Crystals that contain sulfur compared by band gaps

Take 14 crystals that contain sulfur. Their band gaps were worked out with PBE0 in PySCF, and that is what the table shows. The crystal structures were relaxed beforehand with PBE+D3(BJ), and these calculations start from those structures. The mean atomic mass is just the formula worked out, not something the calculations produce.

```
crystal    structure  mean atomic mass (u)  band gap (eV)
PtSeS           P3m1                 102.0          1.131
WS2         P6_3/mmc                  82.7          2.138
HfS2       CdI2 type                  80.9          2.489
Mo2Se3S         P3m1                  76.8          1.844
HfSnS4          P3m1                  70.9          2.611
MoSeS         P6_3mc                  69.0          1.890
HfS3          P2_1/m                  68.7          2.866
Sb2S3           R-3m                  67.9          1.103
ZrSeS           P3m1                  67.4          1.739
TiSnSe2S2       P3m1                  64.8          1.438
Mo2SeS3         P3m1                  61.2          1.915
SnS2          P6_3mc                  60.9          2.505
ZrS2       CdI2 type                  51.8          2.090
TiSnS4          P3m1                  49.1          1.887
```

As far as this table goes, the mean atomic mass and the band gap have no clear connection. Averaged over the 3 crystals that contain hafnium, the band gap is 2.655 eV. For the remaining ones it is 1.789 eV.